## Worked example: ionisation energy, electron affinity and minimum direct gap of films with (0001) faces

In this exercise we work with 9 films with (0001) faces, whose ionisation energy, electron affinity and minimum direct gap were computed at the PBE level in VASP 6.6.1. These values were computed on structures relaxed beforehand with PBEsol.

| crystal | crystal structure | film | ionisation energy (eV) | electron affinity (eV) | minimum direct gap (eV) |
|---|---|---|---|---|---|
| Sn3N4(0001) | P6_3/m | 6.9 Å | 5.2 | 4.97 | 0.24 |
| SiO2(0001) | P3_121 | 10.9 Å | 8.4 | 4.68 | 3.74 |
| Sn(0001) | P6_3/mmc | 3.8 Å, H-capped | 4.9 | 4.17 | 0.71 |
| Si15P2N18(0001) | – | 7 Å, P at the surface | 5.8 | 4.30 | 1.75 |
| SnO2(0001) | P3_221 | 8.3 Å | 7.4 | 5.51 | 1.91 |
| In2S3(0001) | R-3c | 11.7 Å | 6.8 | 5.84 | 0.95 |
| Si3N4(0001) | P6_3/m | 7.3 Å | 5.8 | 3.85 | 1.92 |
| CdSnO3(0001) | R-3 | 10.0 Å | 6.4 | 4.67 | 1.73 |
| Sc2O3(0001) | P-3m1 | 11.1 Å | 7.0 | 3.05 | 4.04 |

At the top of the range stands Sc2O3(0001), with a minimum direct gap of 4.04 eV. At the bottom stands Sn3N4(0001), with 0.24 eV. Next, set minimum direct gap against ionisation energy. On the whole, the crystals with a larger minimum direct gap are those with a higher ionisation energy. Si3N4(0001) runs against this trend. Its minimum direct gap is larger than that of In2S3(0001) (1.92 eV against 0.95 eV), yet its ionisation energy is lower (5.8 eV against 6.8 eV). Averaged over the 4 crystals that contain oxygen, the minimum direct gap comes to 2.85 eV, compared with 1.11 eV for the rest. Both SnO2(0001) and Si3N4(0001) have close values of minimum direct gap (1.91 eV and 1.92 eV), yet SnO2(0001) has an ionisation energy of 7.4 eV and Si3N4(0001) one of 5.8 eV.